For 17 crystals of space group Pm that contain nitrogen, effective electron mass and band gap were calculated with r2SCAN using VASP. The results are listed below. Structural relaxation was done separately, with PBEsol, before these runs.

| crystal | electron mass (mₑ) | band gap (eV) |
|---|---|---|
| AlGa2BN4 | 0.307 | 3.4 |
| Mg3Al2Si3N8 | 0.379 | 3.2 |
| Ga3AlN4 | 0.221 | 2.9 |
| ScGa2BN4 | 0.284 | 2.8 |
| Si2Ge3SnN8 | 0.313 | 2.7 |
| Ta3Al3N8 | 0.997 | 2.4 |
| Si3GeSn2N8 | 0.332 | 2.4 |
| Ag2SeC2SN2 | 0.520 | 2.3 |
| SiGe4SnN8 | 0.267 | 2.3 |
| Sc2GaBN4 | 0.826 | 2.2 |
| Cu2SeC2SN2 | 1.771 | 2.2 |
| Au2SeC2SN2 | 1.132 | 2.0 |
| Si5PbN8 | 0.569 | 2.0 |
| Ga2InBN4 | 0.204 | 1.7 |
| GaIn2BN4 | 0.167 | 1.1 |
| Sc3BN4 | 0.887 | 1.0 |
| Si3Pb3N8 | 0.239 | 0.5 |

No clear link between band gap and effective electron mass appears in these data. Of all entries, AlGa2BN4 shows the largest band gap and Si3Pb3N8 the smallest: 3.4 eV against 0.5 eV.